Maximum atomic spin moment and degree of spin polarisation near the Fermi level of crystals that contain iron

VASP 6.6.1 calculations with SCAN gave the maximum atomic spin moment and degree of spin polarisation near the Fermi level of the 7 crystals that contain iron set out in the table. These runs used structures relaxed previously with r2SCAN. The mean atomic mass given in the table is simply taken from the formula of each crystal.

```
crystal,structure,max. spin moment of an atom (μB),degree of spin polarisation (%),mean atomic mass (u)
LaAl2FeO6,P4/mmm,4.0,99,34.47
LiFeSb,P4/nmm,2.9,30,61.52
MnFeAs,P-62m,3.5,63,61.90
Sr2TaFeO6,P4/mmm,4.0,67,50.80
MnFeBi,P-62m,3.9,27,106.59
FeCoPdPt,Pmmm,3.4,41,104.07
MnFeP,P-62m,3.2,12,47.25
```

There is a general tendency in the table for a higher degree of spin polarisation near the Fermi level to go with a larger maximum atomic spin moment, although it does not hold for every pair. Compare FeCoPdPt and MnFeBi. Although FeCoPdPt has the higher degree of spin polarisation near the Fermi level (41 %, with 27 % for MnFeBi), its maximum atomic spin moment is smaller, at 3.4 μB against 3.9 μB.